# The calculated band gaps of a set of crystals of space group Cm that contain indium

Using LDA in CP2K 2026.2, we calculated the band gaps of 7 crystals of space group Cm that contain indium, and the results are collected in the table below. The structures used here come from an earlier relaxation with PBEsol, a different method from the one used for the values. The mean atomic mass in the table is not a calculated result, but follows directly from each formula.

```
crystal    band gap (eV)  mean atomic mass (u)
La2Ga3In9            0.0                 108.6
La2Ga11In            0.0                  82.8
GaInSb2              0.0                 107.0
AlIn2As3             0.2                  80.2
AlIn2N3              0.6                  49.8
AlIn2P3              1.2                  58.3
AlGaInN3             1.3                  42.3
```

A larger band gap tends to go with a lower mean atomic mass in this table. One pair that breaks the pattern is AlIn2P3 and AlIn2N3. Although AlIn2P3 has a larger band gap (1.2 eV, compared with 0.6 eV for AlIn2N3), its mean atomic mass is higher (58.3 u, compared with 49.8 u). The 4 crystals that contain aluminium have a mean band gap of 0.8 eV, against 0.0 eV for the rest. Going down the group in AlIn2N3 0.6 eV, AlIn2P3 1.2 eV, AlIn2As3 0.2 eV, the band gap does not simply rise or fall.